## Table of bulk modulus, volume per atom and transverse speed of sound for crystals that contain nitrogen

The table lists 16 crystals that contain nitrogen with their bulk modulus, volume per atom and transverse speed of sound. Every value comes from my PBEsol calculations in VASP.

```
crystal   structure  bulk modulus (GPa)  volume per atom (Å³)  transverse speed of sound (km/s)
TiMo2CN2      P-6m2              345.61                  9.83                             5.488
TaMo2CN2       P3m1              366.60                 10.29                             4.417
Sc3Ga2N5       C2/m              211.18                 10.54                             4.863
Ti3AlN4        P3m1              203.47                 11.55                             3.784
Ti3AlN2    P6_3/mmc              189.26                 11.68                             5.346
Ga3InN4       P-4m2              172.19                 12.31                             3.697
Sc3Ga5N8      I-4m2              165.74                 12.45                             3.503
YScInN3        P2/m              184.27                 12.71                             4.138
V2InN      P6_3/mmc              172.21                 12.80                             3.502
YScN2          C2/m              185.70                 12.80                             5.145
Al4P3N        Pm-3m              124.20                 14.26                             4.818
InBAsN         P3m1              120.79                 14.79                             3.286
NaHfCuN2      P-4m2               74.98                 15.17                             2.475
Sr2SiCN4       C2/m               43.34                 17.68                             2.299
La4As3N       Pm-3m               77.58                 26.26                             2.700
Ba6AsPN2      Fm-3m               43.42                 30.25                             2.290
```

I see a general trend: a larger volume per atom usually comes with a lower bulk modulus. One case that goes against this is YScN2 and Ga3InN4: YScN2 has the larger volume per atom of the two (12.80 Å³ against 12.31 Å³), yet its bulk modulus of 185.70 GPa is higher than the 172.19 GPa of Ga3InN4. I averaged the bulk modulus separately: 80.60 GPa for the 3 crystals that contain arsenic, and 187.60 GPa for the rest.

One caveat: calculations of this sort cannot confirm that every crystal here can be made, and some are only known on paper.